This memo covers 14 point defects in crystals that contain lanthanum. Their maximum shift of a host atom and gap between filled and empty levels come from PBEsol calculations run in the unnamed code and are given in the table that follows.

```
crystal,crystal structure,defect,max. shift of a host atom (Å),gap between filled and empty levels (eV)
LaBi2IO4,P4/mmm,"Xe interstitial, cell of 33 atoms",2.245,0.00
Ba2LaTaO6,Pmm2,"La-on-Ba antisite, cell of 30 atoms",0.768,0.00
Ba2LaNbO6,I4/m,"La vacancy, cell of 39 atoms",0.637,0.00
LaFeBi2O6,R3,"Bi vacancy (3-fold site), cell of 29 atoms",0.527,0.00
La2Ti2O7,Cmc2_1,"O vacancy (site 3 of 7), cell of 43 atoms",0.395,0.00
LaLuY2O6,P3m1,"Lu interstitial, cell of 31 atoms",0.362,0.00
La2ReO5,P4/n,"O vacancy (site 3 of 4), cell of 31 atoms",0.192,0.00
LaYNb2O8,C2,"O vacancy (site 1 of 4), cell of 23 atoms",0.182,0.86
LaCl3,P6_3/m,"Cl vacancy, cell of 23 atoms",0.147,0.29
LaNiBi,half-Heusler,"Ni-on-Bi antisite, cell of 24 atoms",0.132,0.00
LaPtBi,half-Heusler,"H interstitial, cell of 25 atoms",0.115,0.00
La3YO6,P3m1,"O vacancy (site 5 of 6), cell of 39 atoms",0.091,0.69
LaScO3,Pnma,"O vacancy (5-fold site), cell of 39 atoms",0.064,0.76
LaYO3,R32,"O vacancy (site 1 of 2), cell of 39 atoms",0.060,0.72
```

Of the crystals listed, the Xe interstitial in LaBi2IO4 has the largest maximum shift of a host atom (2.245 Å) and the O vacancy in LaYO3 has the smallest maximum shift of a host atom (0.060 Å). In most rows, a larger maximum shift of a host atom is paired with a smaller gap between filled and empty levels. Treat this as a tendency, not a rule. When the O vacancy in LaYNb2O8 and the H interstitial in LaPtBi are compared, the tendency is reversed: the O vacancy in LaYNb2O8 has the larger maximum shift of a host atom, 0.182 Å against 0.115 Å, yet its gap between filled and empty levels is larger, 0.86 eV against 0.00 eV.